### Calculated formation energy and lattice parameter a of crystals of space group P6_3mc that contain selenium

This table contains calculated formation energy and lattice parameter a for 7 crystals of space group P6_3mc that contain selenium. Method: PET-OMAD-S+D3(BJ). Program: UPET 0.3.1.

```
crystal   formation energy (eV/atom)  a (Å)
WTeSe                          -0.29  3.348
MoTeSe                         -0.46  3.346
Cd3Te2Se                       -0.32  4.433
Mg3TeSe2                       -1.02  4.281
Zn3TeSe2                       -0.48  4.034
WSeS                           -0.80  3.176
Al2SeS                         -0.74  3.599
```

Across the table, the lattice parameter a ranges from 3.176 Å for WSeS to 4.433 Å for Cd3Te2Se. No clear relation between formation energy and lattice parameter a is seen in this table.